### Computed density and lattice parameter c of crystals of space group P4/nmm that contain chlorine

The table below lists the density and lattice parameter c of 11 crystals of space group P4/nmm that contain chlorine, all calculated with PBE in GPAW.

```
crystal   density (g/cm³)  c (Å)
CsLiCl2              2.98   9.62
SrAgSeCl             5.17   9.59
SnClF                4.72   7.52
PbClF                6.88   7.38
BaClF                4.39   7.35
BaHCl                4.04   7.28
SrClF                3.85   7.06
CaClF                2.96   6.94
TiBrCl               4.00   6.45
ZrBrCl               4.97   6.43
HfBrCl               7.32   6.37
```

In this set, the lattice parameter c was largest for CsLiCl2, with 9.62 Å, and smallest for HfBrCl, with 6.37 Å. Comparing the density with the lattice parameter c gave no clear pattern for the crystals in the table. A nearly equal density did not mean a similar lattice parameter c: CsLiCl2 (2.98 g/cm³) and CaClF (2.96 g/cm³) gave a lattice parameter c of 9.62 Å and 6.94 Å, respectively.